Calculated band gaps of crystals that contain boron

This table collects calculated band gaps for 8 crystals that contain boron. The calculations were carried out in Elk with PBEsol. All structures had first been relaxed with HSE06, and these relaxed structures were then used for the calculations. The column for mean atomic mass follows from the formula alone and did not need any calculation.

```
crystal,structure,mean atomic mass (u),band gap (eV)
CuBSe2,I-42d,58.1,1.35
CuBSeS,I2_12_12_1,46.3,1.47
BAs,zinc blende,42.9,1.08
AlCu2BS4,I-4,36.6,1.82
CuBS2,I-42d,34.6,1.59
B2AsP,P-4m2,31.9,0.93
BP,zinc blende,20.9,1.12
BN,zinc blende,12.4,4.31
```

- The band gap ranges from 0.93 eV for B2AsP up to 4.31 eV for BN.
- No clear trend links the band gap to the mean atomic mass in this set of results.
- For BN 4.31 eV, BP 1.12 eV, BAs 1.08 eV, where one element moves down a group, each step gives a lower value of the band gap.